### Results for crystals of space group Pnnm: density and lattice parameter c

The following table holds the density and lattice parameter c of 11 crystals of space group Pnnm. All values come from calculations with r2SCAN+rVV10 in VASP.

```
crystal  density (g/cm³)  c (Å)
NiAs2               7.16  3.542
RuP2                6.23  2.889
PbO2                9.35  3.413
RuAs2               8.29  2.991
FeTe2               8.22  3.863
RuSe2               7.84  3.756
FeS2                4.97  3.369
WSb2               10.41  3.006
RuSb2               8.94  3.201
FeSe2               7.26  3.570
Mg2C3               2.27  3.699
```

The density does not follow the lattice parameter c in any clear way across these crystals. The density rises steadily through the series FeS2 4.97 g/cm³, FeSe2 7.26 g/cm³, FeTe2 8.22 g/cm³, in which one element descends its group.